Computed density of states near the Fermi level, change in volume per atom and distance to the site's neighbours for point defects in crystals that contain antimony

The 18 point defects in crystals that contain antimony in the table below were treated with r2SCAN in VASP 6.6.1, and their calculated density of states near the Fermi level, change in volume per atom and distance to the site's neighbours are listed.

| crystal | crystal structure | defect | DOS within 0.4 eV of the Fermi level (states/eV per atom) | change in volume (%) | mean distance to neighbours (Å) |
|---|---|---|---|---|---|
| KNi2Sb2P2 | Immm | 25% Al | 0.32 | 4.2 | 2.346 |
| AlGaInBSb4 | Cm | Pb-doped, cell of 32 atoms | 0.11 | 2.3 | 2.910 |
| GeSb2Te4 | R-3m | Sn-doped, cell of 28 atoms | 0.45 | 1.3 | 3.054 |
| Hf6NiSb2 | P-62m | 25% Bi | 0.57 | 1.0 | 3.010 |
| NiSbS | P2_13 | 25% Pb | 0.45 | 0.9 | 2.648 |
| InAu2Sb | Pmmn | 12.5% Pb | 0.36 | 0.9 | 2.982 |
| LiMgSb | half-Heusler | Bi-doped, cell of 24 atoms | 0.17 | 0.9 | 2.776 |
| LaSb2As3 | Amm2 | 8.33% Sn, +1.5% biaxial strain in the (10-10) plane | 0.37 | 0.8 | 3.035 |
| Ga2SbAs | P3m1 | 25% S | 0.19 | 0.6 | 2.524 |
| AuSb2 | Pa-3 | Ga-doped, cell of 24 atoms | 0.36 | 0.4 | 2.829 |
| BaPtSb | P-6m2 | In-doped, cell of 24 atoms | 0.56 | 0.1 | 2.660 |
| NaZnSb | P4/nmm | Ag-doped, cell of 24 atoms | 0.15 | -0.1 | 2.840 |
| In2SbAs | R3m | Se-doped, cell of 28 atoms | 0.14 | -0.2 | 2.773 |
| MgCuSb | half-Heusler | 25% Ag | 0.21 | -0.3 | 2.676 |
| Ga4Sb3P | P-43m | 8.33% Se | 0.17 | -0.3 | 2.593 |
| LaPd2Sb2 | P4/nmm | Y-doped, cell of 30 atoms | 0.38 | -0.6 | 3.560 |
| CaHgGeSb2 | P-6m2 | 25% Sc | 0.39 | -0.8 | 3.536 |
| SnSb2Te2Se2 | R-3m | Ga-doped, cell of 28 atoms | 0.45 | -1.2 | 2.710 |

For the crystals in the table, the density of states near the Fermi level and the distance to the site's neighbours appear to be unrelated.